**Values of change in volume per atom, maximum gap near the Fermi level and distance to the site's neighbours in point defects in crystals that contain silicon**

For 14 point defects in crystals that contain silicon, the table reports the change in volume per atom, maximum gap near the Fermi level and distance to the site's neighbours as calculated with PBEsol in the unnamed plane-wave code.

| crystal | crystal structure | defect | change in volume (%) | max. gap near the Fermi level (eV) | mean distance to neighbours (Å) |
|---|---|---|---|---|---|
| SiGe3O8 | C2 | Al-doped, cell of 24 atoms | 2.700 | 3.892 | 1.7520 |
| TiSiO4 | P2_1 | 4.17% N | 0.595 | 2.805 | 1.7871 |
| YScSi2O7 | C2 | Ga-doped, cell of 33 atoms | 2.042 | 4.748 | 1.8240 |
| Si3Ge3N8 | Pm | 16.7% Al | 0.267 | 3.271 | 1.8374 |
| Si3GeO8 | Cmmm | N-doped, cell of 48 atoms | 0.406 | 3.204 | 1.8389 |
| SiGe5N8 | I-4 | C-doped, cell of 28 atoms | 1.045 | 0.971 | 1.8894 |
| MgZnSi2O6 | R3 | 25% V | 3.021 | 2.122 | 1.9072 |
| SiGeSnN4 | Pm | Sb-doped, cell of 28 atoms | 0.274 | 1.066 | 2.0302 |
| InCuSiSe4 | I-4 | B-doped, cell of 35 atoms | -1.502 | 1.079 | 2.0686 |
| SiC | R3m | 3.57% In | 1.688 | 1.371 | 2.1152 |
| CdSiP2 | I-42d | 10% Ga | -0.912 | 1.193 | 2.4127 |
| Si7Ge | Cm | 1.59% Al | 0.357 | 0.387 | 2.4248 |
| ZnCdSi2As4 | I-4 | Au-doped, cell of 64 atoms | 0.301 | 0.561 | 2.5133 |
| ZnAg2SiTe4 | I-4 | Ga-doped, cell of 40 atoms | 0.144 | 0.565 | 2.6210 |

No crystal here exceeds Ga-doped ZnAg2SiTe4 in distance to the site's neighbours (2.6210 Å), and none falls below Al-doped SiGe3O8 (1.7520 Å). Crystals with a larger maximum gap near the Fermi level tend to have a smaller distance to the site's neighbours, though not in every case. Compared with C-doped SiGe5N8, SiC with 3.57% In has a larger maximum gap near the Fermi level (1.371 eV against 0.971 eV) and still a distance to the site's neighbours that is larger (2.1152 Å against 1.8894 Å). Among the crystals that contain oxygen, 5 in number, the distance to the site's neighbours averages 1.8218 Å. Among the rest it averages 2.2125 Å.